**Crystals that contain silicon, calculated densities of states near the Fermi level**

Calculated with PBEsol in SIESTA: densities of states near the Fermi level for 6 crystals that contain silicon. The input structures are PBE relaxed structures. Mean atomic mass is not a calculated result. It follows from the formula.

```
crystal     structure  DOS within 0.2 eV of the Fermi level (states/eV per atom)  mean atomic mass (u)
TiTaPt2Si4       P2/m                                                       0.42                  91.4
NbWSi4           Amm2                                                       0.59                  64.8
RuSi           P4/nmm                                                       0.50                  64.6
HfTi2MoSi4       Pmm2                                                       0.64                  60.3
Ti3WSi4          Pmm2                                                       0.50                  55.0
Co2NiSi6         Immm                                                       0.24                  38.3
```

Density of states near the Fermi level and mean atomic mass are not clearly related here. HfTi2MoSi4 has the highest density of states near the Fermi level at 0.64 states/eV per atom. Co2NiSi6 has the lowest density of states near the Fermi level at 0.24 states/eV per atom.